**The defect formation energy and gap between filled and empty levels of point defects in crystals that contain scandium**

For this report, the defect formation energy and gap between filled and empty levels of 6 point defects in crystals that contain scandium were calculated with LDA using GPAW 26.7.0, and the results are collected in the following table.

| crystal | crystal structure | defect | defect formation energy (eV) | gap between filled and empty levels (eV) |
|---|---|---|---|---|
| ScAlN2 | R3m | Al vacancy, cell of 27 atoms | 9.44 | 0.34 |
| ScZnAlO4 | Imma | Zn-on-Sc antisite, cell of 28 atoms | 6.91 | 0.00 |
| ScAl5N6 | R3 | N vacancy (site 1 of 4), cell of 23 atoms | 6.17 | 0.00 |
| ScAlInN3 | P3m1 | In-on-Al antisite, cell of 24 atoms | 3.29 | 1.56 |
| ScBiTeSeS | – | Se-on-S antisite (next to 2 Bi and 4 Sc), sheet, cell of 20 atoms | 0.40 | 0.55 |
| ScSnSbTe4 | – | Sn-on-Sb antisite, sheet, cell of 28 atoms | −0.29 | 0.00 |

The gap between filled and empty levels does not follow the defect formation energy in any obvious pattern across this set of crystals. All defects considered here are neutral, and their energies refer to atoms exchanged with the pure elements.